What follows is a table of 20 single layers. The minimum direct gap, effective electron mass and effective hole mass given for each were calculated in the unnamed code with r2SCAN+D3(BJ).

| crystal | minimum direct gap (eV) | electron mass (mₑ) | hole mass (mₑ) |
|---|---|---|---|
| In2SeS | 2.211 | 0.229 | 3.903 |
| GaInS2 | 2.526 | 0.229 | 3.453 |
| Cu2SO4 | 2.710 | 0.886 | 2.134 |
| Ga2SnI6 | 2.795 | 0.617 | 1.836 |
| Al2Se5 | 1.921 | 0.321 | 1.647 |
| InSbS | 2.178 | 0.268 | 1.052 |
| SiBiTe3 | 2.019 | 0.147 | 0.816 |
| GeBiTe3 | 1.726 | 0.130 | 0.671 |
| ZnGa2S4 | 1.879 | 0.211 | 0.598 |
| Hg3AsSe3SI | 2.157 | 0.428 | 0.528 |
| WMoSe3S | 1.617 | 0.426 | 0.509 |
| Sb4Se3S3 | 0.961 | 0.158 | 0.455 |
| As2Te2S | 1.182 | 0.099 | 0.378 |
| GaTeCl | 2.896 | 0.309 | 0.303 |
| YSiTe3 | 1.453 | 0.387 | 0.261 |
| ZnSnSe2 | 1.695 | 0.445 | 0.253 |
| ZrHf2Te2S4 | 1.438 | 0.447 | 0.249 |
| ZrHf2TiS8 | 0.962 | 0.591 | 0.246 |
| Ga2TeSe | 1.745 | 0.171 | 0.204 |
| TiGeTe6 | 0.611 | 0.153 | 0.142 |

- Crystals with a larger minimum direct gap tend to have a larger effective hole mass as well, though the rule is not without exceptions.
- The tendency does not hold for GaTeCl and Al2Se5. Here the crystal with the larger minimum direct gap, GaTeCl (2.896 eV against 1.921 eV), has the smaller effective hole mass: 0.303 mₑ against 1.647 mₑ.
- The effective hole mass spans a range from 0.142 mₑ for TiGeTe6 up to 3.903 mₑ for In2SeS.
- The 3 crystals that contain indium have a mean effective hole mass of 2.803 mₑ, the others one of 0.661 mₑ.